**Fermi velocity, net spin moment per atom and density of states near the Fermi level calculated for crystals of three elements**

We calculated the Fermi velocity, net spin moment per atom and density of states near the Fermi level of 12 crystals of three elements with MS2, using VASP, and collect the results in the table below. The structures entering the calculations were taken from an earlier relaxation with PBEsol.

```
crystal,structure,mean Fermi velocity (×10⁵ m/s),net moment per atom (μB),DOS within 0.2 eV of the Fermi level (states/eV per atom)
Co2NCl,P3m1,3.57,0.826,0.48
Mn2NCl,P3m1,2.08,0.985,0.23
InCoAu2,P3m1,4.96,0.428,0.41
Co2RhMo,P3m1,3.31,0.847,0.87
LiMnPd2,Heusler,7.98,1.144,0.25
MnGa2Co,P4/mmm,4.84,0.685,0.38
ZrCrN2,P-3m1,5.34,0.603,0.23
CoNi2Cu,I-4m2,3.33,0.721,0.74
ZrCrN2,P-6m2,4.89,0.729,0.37
MnPd2Sb,Heusler,6.11,1.106,0.37
Cu2NCl,P3m1,3.13,0.190,0.58
CoCuAg2,Pmm2,6.15,0.480,0.36
```

Within this set, the net spin moment per atom and the density of states near the Fermi level show no clear relation to each other. A comparison of CoNi2Cu and ZrCrN2 (P-6m2) reveals a clear difference in density of states near the Fermi level (0.74 states/eV per atom and 0.37 states/eV per atom) despite nearly equal values of the net spin moment per atom (0.721 μB and 0.729 μB).